## The volume per atom and density of states near the Fermi level of crystals of two elements

Calculations with PBEsol, carried out in VASP 6.6.1, provide the volume per atom and density of states near the Fermi level of the 12 crystals of two elements listed in the table below.

| crystal | volume per atom (Å³) | DOS within 0.2 eV of the Fermi level (states/eV per atom) |
|---|---|---|
| MnFe3 (R-3m) | 10.72 | 1.18 |
| Th2Pd (I4/mcm) | 25.55 | 1.09 |
| TaAu (P4/nmm) | 17.18 | 0.99 |
| Fe3Co (R-3m) | 10.97 | 0.75 |
| Mo3N (P6_322) | 12.93 | 0.68 |
| AuSn (R-3m) | 22.27 | 0.41 |
| Hg5Sb (R32) | 24.08 | 0.40 |
| BP (rock salt) | 9.88 | 0.37 |
| AlCu3 (I4/mmm) | 11.99 | 0.32 |
| Pt2B (Pnnm) | 12.88 | 0.25 |
| ZrSe (WC type) | 19.46 | 0.10 |
| GeSn (P-6m2) | 28.52 | 0.05 |

Among these crystals, the volume per atom is largest for GeSn (28.52 Å³) and smallest for BP (9.88 Å³). Within this table, the density of states near the Fermi level and the volume per atom show no clear relation to each other.